## Results for crystals of three elements: minimum direct gap, effective hole mass and effective electron mass

This table holds minimum direct gap, effective hole mass and effective electron mass for 14 crystals of three elements. The values come from PBE+D3 calculations run in CP2K. These calculations start from structures that had already been relaxed with PBE. The mean atomic mass needs no calculation, since the formula already fixes it.

| crystal | structure | minimum direct gap (eV) | mean atomic mass (u) | hole mass (mₑ) | electron mass (mₑ) |
|---|---|---|---|---|---|
| Ga3AlAs4 | P-43m | 0.5 | 67.0 | 0.077 | 0.030 |
| Cd6Te5Se | P31m | 0.5 | 116.0 | 0.160 | 0.054 |
| Cd5SeS4 | R3m | 0.7 | 76.9 | 0.304 | 0.095 |
| Ga2In3P5 | I-4m2 | 0.7 | 63.9 | 0.136 | 0.057 |
| Zn3CdSe4 | Pmm2 | 0.8 | 78.1 | 0.198 | 0.076 |
| GaInS3 | Cm | 0.9 | 56.1 | 1.237 | 0.215 |
| RbAg3O2 | P-3m1 | 1.4 | 73.5 | 0.780 | 1.479 |
| AlInS3 | R-3 | 1.4 | 47.6 | 0.726 | 0.125 |
| RbAu3O2 | P-3m1 | 1.9 | 118.1 | 0.612 | 1.380 |
| Al5As4P | R3m | 1.9 | 46.6 | 0.262 | 0.387 |
| AlGa3O6 | Cm | 2.5 | 33.2 | 4.356 | 0.263 |
| Si4SnC5 | R3m | 2.7 | 29.1 | 0.616 | 0.372 |
| Ge2N2O | Cmc2_1 | 2.8 | 37.9 | 1.598 | 0.324 |
| Na4I3Cl | Pm-3m | 3.8 | 63.5 | 0.894 | 0.306 |

No crystal here exceeds the effective electron mass of RbAg3O2, which is 1.479 mₑ, and none falls below that of Ga3AlAs4, which is 0.030 mₑ. There is a tendency for the minimum direct gap to be larger in crystals whose effective electron mass is larger. RbAg3O2 and Na4I3Cl go against this. The effective electron mass is 1.479 mₑ for RbAg3O2 and 0.306 mₑ for Na4I3Cl, while the minimum direct gap is 1.4 eV for RbAg3O2 and 3.8 eV for Na4I3Cl, so RbAg3O2 has the smaller minimum direct gap despite its larger effective electron mass. Likewise, RbAu3O2 has a larger effective electron mass than Ge2N2O (1.380 mₑ and 0.324 mₑ), but the minimum direct gap of RbAu3O2 is smaller, at 1.9 eV for RbAu3O2 against 2.8 eV for Ge2N2O.